Using PBE+D4 in CP2K, we calculate the mean nearest-neighbour distance and density for each of 17 crystals of space group P3m1. The table shows the values.

| crystal | mean nearest-neighbour distance (Å) | density (g/cm³) |
|---|---|---|
| In2AsP | 2.5873 | 5.1 |
| LiAlO2 | 1.7734 | 2.7 |
| ZnCdTe2 | 2.7058 | 5.7 |
| Ga3SbAs2 | 2.4889 | 5.3 |
| In2PN | 2.2852 | 5.5 |
| Al2AsP | 2.3895 | 3.1 |
| Cd5HgTe4Se2 | 2.7437 | 6.0 |
| Ga3As2P | 2.4063 | 4.9 |
| GaIn2Sb3 | 2.7530 | 5.5 |
| Cu2AuI3 | 2.6167 | 6.7 |
| Al3SbP2 | 2.4069 | 3.2 |
| Al2PN | 2.0193 | 2.8 |
| GaIn2P3 | 2.4534 | 4.5 |
| AlIn2AsP2 | 2.4957 | 4.4 |
| Ga2AsP | 2.3917 | 4.7 |
| SrZnAlSi2 | 2.6315 | 3.6 |
| LiGaO2 | 1.8544 | 4.1 |

We see density and mean nearest-neighbour distance move together in most rows: a crystal with a higher density usually has a larger mean nearest-neighbour distance. In2PN and SrZnAlSi2 go against this tendency. The density of In2PN is higher (5.5 g/cm³ against 3.6 g/cm³), yet its mean nearest-neighbour distance is smaller (2.2852 Å against 2.6315 Å). Going down the group in the series Al2AsP 3.1 g/cm³, Ga2AsP 4.7 g/cm³, In2AsP 5.1 g/cm³, the density increases at every step. Cu2AuI3 has the highest density in the table, 6.7 g/cm³, and LiAlO2 has the lowest density, 2.7 g/cm³.